Calculated effective hole mass, minimum direct gap and formation energy of crystals of four elements

The table summarizes PBEsol results from VASP 6.6.1 for the effective hole mass, minimum direct gap and formation energy of 10 crystals of four elements.

| crystal | structure | hole mass (mₑ) | minimum direct gap (eV) | formation energy (eV/atom) |
|---|---|---|---|---|
| NaScZr2O6 | I-42m | 1.26 | 3.25 | −3.1262 |
| InBiC3N6 | R3c | 2.42 | 2.71 | 0.0852 |
| Hf2TlSbO6 | Amm2 | 0.70 | 2.59 | −2.5753 |
| VBi2SbO8 | I-4 | 1.20 | 2.22 | −1.6971 |
| SrLi2Nb2O7 | I4/mmm | 1.61 | 1.97 | −2.7943 |
| Cs2MgPbBr6 | P4/mmm | 0.18 | 1.88 | −1.5646 |
| Al4Ga2As3P3 | Pm | 0.23 | 1.28 | −0.4459 |
| Zn3PbTe2Se2 | Cm | 0.57 | 1.23 | −0.3881 |
| Sc3Al2GaN6 | C2/m | 0.26 | 0.67 | −1.3916 |
| Cs2Sn2BrCl5 | Cmmm | 0.06 | 0.48 | −1.4604 |

There is a general trend for the minimum direct gap to be larger where the effective hole mass is larger. Still, there are departures from the trend, such as SrLi2Nb2O7 and Hf2TlSbO6. Here SrLi2Nb2O7 has the larger effective hole mass, at 1.61 mₑ against 0.70 mₑ, while its minimum direct gap is smaller, at 1.97 eV against 2.59 eV. Taken as a group, the 4 crystals that contain oxygen show a mean minimum direct gap of 2.51 eV. For the remaining crystals the mean is 1.38 eV. The minimum direct gap spans from 0.48 eV for Cs2Sn2BrCl5 up to 3.25 eV for NaScZr2O6.